We calculated the elastic constant C33 and elastic constant C44 of 8 crystals of space group R3m. The calculations used PET-OMat-S+D3(BJ) and were run in UPET. The formula alone gives the mean atomic mass. No calculation was needed for it.

```
crystal     C33 (GPa)  mean atomic mass (u)  C44 (GPa)
LiInTe2         36.36                 94.24       8.48
In4Se3S         32.01                 91.03       6.53
Y2Ni2SiTe      149.09                 75.15      68.78
ZnCdBrN        104.23                 67.93       0.67
Ti2InNi2P      222.17                 59.82      74.19
Ti2GaNi2P      282.50                 52.30      80.70
Ti2AlNi2P      273.04                 45.18      87.58
Sc4Al2GaN7     447.95                 28.68     117.19
```

Sc4Al2GaN7 has the highest elastic constant C33 in the table, 447.95 GPa. In4Se3S has the lowest, 32.01 GPa. Crystals with a higher elastic constant C33 mostly have a lower mean atomic mass.

LiInTe2 and In4Se3S go against this. LiInTe2 has a higher elastic constant C33 (36.36 GPa against 32.01 GPa), yet its mean atomic mass is higher (94.24 u against 91.03 u). Of the crystals in the table, 3 contain indium. They average 96.85 GPa in elastic constant C33. The remaining crystals average 251.36 GPa.